Table 1 lists the formation energy and band gap of 17 crystals of space group Cm, calculated at the r2SCAN level with GPAW 26.7.0. From the formula alone, the mean atomic mass is fixed, so it is not a computed result.

```json
[
  {"crystal": "TaNb2Al7Cu2", "mean atomic mass (u)": 56.89, "formation energy (eV/atom)": -0.26, "band gap (eV)": 0.0},
  {"crystal": "WMo2N3", "mean atomic mass (u)": 69.63, "formation energy (eV/atom)": -0.41, "band gap (eV)": 0.0},
  {"crystal": "Ge7Pb3C2", "mean atomic mass (u)": 96.17, "formation energy (eV/atom)": 0.58, "band gap (eV)": 0.0},
  {"crystal": "Au4AsP5", "mean atomic mass (u)": 101.77, "formation energy (eV/atom)": -0.15, "band gap (eV)": 0.0},
  {"crystal": "ZrHf4Ti3O4", "mean atomic mass (u)": 84.40, "formation energy (eV/atom)": -1.88, "band gap (eV)": 0.0},
  {"crystal": "W3Mo5N8", "mean atomic mass (u)": 71.46, "formation energy (eV/atom)": -0.43, "band gap (eV)": 0.0},
  {"crystal": "WMoSb2P2", "mean atomic mass (u)": 97.54, "formation energy (eV/atom)": -0.08, "band gap (eV)": 0.0},
  {"crystal": "Ti2SiGe3", "mean atomic mass (u)": 56.95, "formation energy (eV/atom)": -0.13, "band gap (eV)": 0.0},
  {"crystal": "GeBi2Te2S2", "mean atomic mass (u)": 115.70, "formation energy (eV/atom)": -0.16, "band gap (eV)": 0.4},
  {"crystal": "Zn3CdHg2Se6", "mean atomic mass (u)": 98.63, "formation energy (eV/atom)": -0.61, "band gap (eV)": 0.6},
  {"crystal": "Zn2Cd2HgTe5", "mean atomic mass (u)": 119.42, "formation energy (eV/atom)": -0.49, "band gap (eV)": 0.9},
  {"crystal": "Cd6Se5S", "mean atomic mass (u)": 91.78, "formation energy (eV/atom)": -0.76, "band gap (eV)": 1.0},
  {"crystal": "Ga8As7P", "mean atomic mass (u)": 69.58, "formation energy (eV/atom)": -0.46, "band gap (eV)": 1.1},
  {"crystal": "ZnBeCdHgS4", "mean atomic mass (u)": 64.45, "formation energy (eV/atom)": -0.74, "band gap (eV)": 1.2},
  {"crystal": "Al3As2P", "mean atomic mass (u)": 43.63, "formation energy (eV/atom)": -0.67, "band gap (eV)": 1.8},
  {"crystal": "Mg2GePbO4", "mean atomic mass (u)": 49.05, "formation energy (eV/atom)": -1.78, "band gap (eV)": 1.9},
  {"crystal": "In2SiGeO7", "mean atomic mass (u)": 40.21, "formation energy (eV/atom)": -2.14, "band gap (eV)": 3.2}
]
```

At 0.58 eV/atom, the formation energy of Ge7Pb3C2 is the highest in the table. That of In2SiGeO7, -2.14 eV/atom, is the lowest. Across the table, formation energy and band gap broadly move in opposite directions.

For Ga8As7P and ZrHf4Ti3O4, the trend does not hold: the formation energy is -0.46 eV/atom for Ga8As7P and -1.88 eV/atom for ZrHf4Ti3O4, whereas the band gap is 1.1 eV and 0.0 eV, respectively, so the band gap of Ga8As7P is larger. Of the crystals in the table, 3 contain oxygen. Their mean formation energy is -1.93 eV/atom, whereas that of the others is -0.34 eV/atom.